Computed mean nearest-neighbour distance and surface energy of films that contain titanium

The table holds calculated mean nearest-neighbour distance and surface energy. It covers 12 films that contain titanium. The method is PET-MAD-S 1.6, and the program is UPET 0.3.1.

```
crystal	crystal structure	film	mean nearest-neighbour distance (Å)	surface energy (J/m²)
Ti2C(11-20)	R-3m	6.2 Å	2.0438	3.178
TiW4(010)	Fmmm	9.0 Å	2.6839	3.242
TiCu4S4(001)	I-42m	10.7 Å	2.2926	0.295
TiSnO4(100)	I-4m2	7.8 Å	1.9136	0.846
Ti2NbCN2(10-10)	P-3m1	5.3 Å	1.9799	2.901
TiSi(001)	Pnma	4.9 Å	2.4517	2.517
TiSi2(010)	Fddd	8.2 Å	2.4909	2.036
TiNb2MoN4(11-20)	P-6m2	4.4 Å	2.0452	2.773
TiNbO4(100)	Cmmm	13.4 Å	1.9030	0.658
ZrTiSi2Ge2(100)	C2	10.9 Å	2.5873	1.425
TiNbC(11-20)	P3m1	7.6 Å	2.0789	3.205
TiTaSiGe(010)	Cm	7.1 Å	2.4924	1.829
```

Sorting by surface energy gives no clear order in mean nearest-neighbour distance. For the 3 crystals that contain carbon, the surface energy averages 3.095 J/m². For all others it averages 1.736 J/m². TiW4(010) and TiNbC(11-20) have nearly the same surface energy, 3.242 J/m² and 3.205 J/m². Their mean nearest-neighbour distances differ clearly, at 2.6839 Å and 2.0789 Å.